Crystals that contain indium: volume per atom and density

This table covers 16 crystals that contain indium. For each crystal it gives the volume per atom and density. The values come from calculations with PET-MAD-S 1.6 in UPET.

| crystal | structure | volume per atom (Å³) | density (g/cm³) |
|---|---|---|---|
| ZrInN2 | P4/nmm | 12.465 | 7.8 |
| ZrInCN | P4/mmm | 12.776 | 7.5 |
| InSn3 | Fm-3m | 26.556 | 7.4 |
| ScIn3 | Cu3Au type | 22.569 | 7.2 |
| InAgSeS | R3m | 21.185 | 6.5 |
| InAgS2 | R-3m | 19.949 | 6.0 |
| In2SeS | P4/mmm | 23.874 | 5.9 |
| In2Ag2Te3Se | C2 | 32.428 | 5.8 |
| YSc2InAs4 | I4/mmm | 22.494 | 5.5 |
| YAl2Ga4InN8 | Cm | 12.325 | 5.5 |
| Ga2In3As5 | R3m | 26.218 | 5.4 |
| GaIn7As4P4 | Pmm2 | 26.304 | 5.1 |
| In2CuAgS4 | I-4 | 22.848 | 4.8 |
| Y2Al5In | I4/mmm | 20.046 | 4.4 |
| AlGaIn6P8 | P1 | 24.316 | 4.4 |
| AlGa4InAs2P4 | Cm | 21.931 | 4.4 |

A similar volume per atom does not mean a similar density. InSn3 and GaIn7As4P4 show this. Their volumes per atom are 26.556 Å³ and 26.304 Å³, their densities 7.4 g/cm³ and 5.1 g/cm³. Sort the crystals by volume per atom. The density then follows no clear trend. We use a simple relation. Density equals mean atomic mass over volume per atom. In units of u and Å³, a factor of 1.6605 gives g/cm³.